## Calculated band gap, mean nearest-neighbour distance and density for crystals of space group P4mm

For 7 crystals of space group P4mm, the band gap, mean nearest-neighbour distance and density were calculated with r2SCAN+rVV10 using the unnamed plane-wave code, and the results are given below. The mean atomic mass was not a result of the calculations. It followed directly from the formula.

| crystal | band gap (eV) | mean nearest-neighbour distance (Å) | mean atomic mass (u) | density (g/cm³) |
|---|---|---|---|---|
| YCuCl2F2 | 1.33 | 2.3051 | 43.6 | 4.289 |
| InCuCl2F2 | 0.00 | 2.2852 | 47.9 | 4.892 |
| CaZnSn2O4 | 1.67 | 2.1296 | 50.9 | 5.722 |
| Al6Ni2PtRh3 | 0.00 | 2.5358 | 65.3 | 8.429 |
| ZrCdBr2O2 | 2.10 | 2.4278 | 65.9 | 5.791 |
| SrPbO2 | 1.69 | 2.3608 | 81.7 | 7.768 |
| La2SnPbO2 | 0.00 | 2.6363 | 106.0 | 7.484 |

A higher mean atomic mass generally went together with a larger mean nearest-neighbour distance. CaZnSn2O4 and YCuCl2F2 did not follow this tendency. CaZnSn2O4 had the higher mean atomic mass of the two (50.9 u against 43.6 u), but its mean nearest-neighbour distance of 2.1296 Å was smaller than the 2.3051 Å of YCuCl2F2. The calculations did not settle whether every crystal listed can be made. Some are known only on paper.